The calculations used WC as implemented in FLEUR. They were carried out for 9 crystals that contain phosphorus. The table gives the resulting densities of states near the Fermi level. Before these calculations, all structures were relaxed with PBEsol. The mean atomic mass is not a result of the calculations. It follows from the formula.

```
crystal            DOS within 0.2 eV of the Fermi level (states/eV per atom)  mean atomic mass (u)
NbPSe (Immm)                                                           0.470                  67.6
In2Ni3PBr (R3m)                                                        0.466                  73.8
Sc2TlAs2P (P-6m2)                                                      0.324                  79.2
NbP (rock salt)                                                        0.731                  61.9
RbInPbP2 (P-4m2)                                                       0.327                  93.9
LiLaPbP2 (Pmmm)                                                        0.287                  83.0
LaCuPS (P4/nmm)                                                        0.226                  66.4
LaRu2P2 (I4/mmm)                                                       0.495                  80.6
MnWAsP (P3m1)                                                          0.569                  86.2
```

No clear tendency links the density of states near the Fermi level to the mean atomic mass here. The density of states near the Fermi level ranges from 0.226 states/eV per atom for LaCuPS to 0.731 states/eV per atom for NbP. The mean density of states near the Fermi level is 0.336 states/eV per atom for the 3 crystals that contain lanthanum. For the rest it is 0.481 states/eV per atom.